### Calculated maximum gap near the Fermi level, substitution energy, change in volume per atom and maximum atomic spin moment of lead-doped crystals

This table lists 7 lead-doped crystals together with their maximum gap near the Fermi level, substitution energy, change in volume per atom and maximum atomic spin moment, each computed with PBEsol as implemented in Quantum ESPRESSO 7.5.

| crystal | crystal structure | defect | max. gap near the Fermi level (eV) | substitution energy (eV) | change in volume (%) | max. spin moment of an atom (μB) |
|---|---|---|---|---|---|---|
| AlGaIn2O6 | P-6m2 | Pb-doped, cell of 30 atoms | 0.849 | 2.58 | 2.1 | 0.1 |
| LaAlO3 | I4/mcm | Pb-doped, cell of 40 atoms | 2.454 | 9.56 | 6.0 | 0.2 |
| Na2TaO3 | C2/m | Pb-doped, cell of 36 atoms | 1.412 | 4.36 | 3.0 | 0.1 |
| GaN | wurtzite | Pb-doped, cell of 36 atoms | 1.049 | 4.24 | 3.3 | 0.2 |
| TlPF6 | R-3m | Pb-doped, cell of 32 atoms | 4.871 | 2.31 | −0.2 | 0.4 |
| InF3 | R-3c | Pb-doped, cell of 32 atoms | 2.181 | 2.48 | 2.4 | 0.2 |
| SrLaAlO4 | I4mm | Pb-doped, cell of 35 atoms | 2.215 | 8.76 | 6.5 | 0.2 |

On the whole, the data show a positive tendency, with a higher substitution energy mostly found alongside a larger change in volume per atom. Comparing Pb-doped GaN with Pb-doped Na2TaO3 illustrates a departure from the trend. With a change in volume per atom of 3.3 % against 3.0 %, Pb-doped GaN might be expected to follow the pattern, yet its substitution energy of 4.24 eV is lower than the 4.36 eV found for Pb-doped Na2TaO3. The defects are neutral throughout, and the reported energies assume exchange of atoms with the pure elements.